For 11 crystals that contain copper, the basal-plane product of resistivity and mean free path, longitudinal speed of sound, minimum optical phonon frequency and c-axis Drude plasma energy were calculated with PBEsol, using VASP, and the results are collected in the table.

| crystal | structure | basal-plane product of resistivity and mean free path (×10⁻¹⁶ Ω m²) | longitudinal speed of sound (km/s) | min. optical phonon at Γ (cm⁻¹) | c-axis Drude plasma energy (eV) |
|---|---|---|---|---|---|
| NiCu2Ru | I4/mmm | 10.5 | 5.4 | 168.4 | 2.984 |
| CuAg2Sn | I-4m2 | 11.1 | 3.8 | 89.7 | 5.663 |
| LaCu5 | P6/mmm | 14.5 | 4.4 | 30.5 | 6.463 |
| YCu5 | P6/mmm | 13.8 | 5.0 | 52.2 | 7.491 |
| TiCuW | P4/nmm | 9.6 | 5.3 | 110.3 | 3.647 |
| TiCu | P4/nmm | 9.5 | 5.9 | 182.8 | 4.005 |
| InCuAu2 | P4/mmm | 8.9 | 3.5 | 50.8 | 8.672 |
| InCuPt2 | P4/mmm | 18.4 | 4.3 | 98.7 | 6.019 |
| NiCu | R-3m | 5.7 | 5.7 | 136.7 | 4.623 |
| NiCu2Ag | P4/mmm | 9.3 | 4.9 | 132.1 | 6.231 |
| TiCuMo | P4/nmm | 9.9 | 6.1 | 118.3 | 3.913 |

The longitudinal speed of sound and the minimum optical phonon frequency move mostly in the same direction: a higher longitudinal speed of sound usually goes with a higher minimum optical phonon frequency. The tendency does not hold for TiCuMo compared with NiCu2Ru. With 6.1 km/s its longitudinal speed of sound is higher than the 5.4 km/s of NiCu2Ru, while its minimum optical phonon frequency of 118.3 cm⁻¹ is lower than 168.4 cm⁻¹. In the minimum optical phonon frequency column, the top value is found for TiCu and the bottom value for LaCu5, 182.8 cm⁻¹ and 30.5 cm⁻¹ respectively.